Maximum zone-centre phonon frequency without LO shift, formation energy and transverse speed of sound computed for crystals of space group P3m1

For 6 crystals of space group P3m1 we compute the maximum zone-centre phonon frequency without LO shift, formation energy and transverse speed of sound with AM05, using SIESTA 5.4.2, and collect the results in the table below.

```
crystal,"max. phonon at Γ, no LO shift (cm⁻¹)",formation energy (eV/atom),transverse speed of sound (km/s)
Cd2TeSe,177.8,-0.3912,1.53
CdCuS2,316.9,-0.2492,1.76
Zn2HgS3,331.0,-0.4908,2.18
Zn6Se5S,339.1,-0.6251,2.22
AlGaInAs3,363.1,-0.3069,2.72
TiHgN2,824.3,-0.5152,1.94
```

AlGaInAs3 shows the highest transverse speed of sound in the table (2.72 km/s), while Cd2TeSe shows the lowest (1.53 km/s). Crystals with a higher maximum zone-centre phonon frequency without LO shift mostly have a higher transverse speed of sound as well. TiHgN2 and Zn6Se5S depart from the trend. With a maximum zone-centre phonon frequency without LO shift of 824.3 cm⁻¹, TiHgN2 exceeds Zn6Se5S (339.1 cm⁻¹), yet the transverse speed of sound of TiHgN2, 1.94 km/s, is lower than that of Zn6Se5S, 2.22 km/s.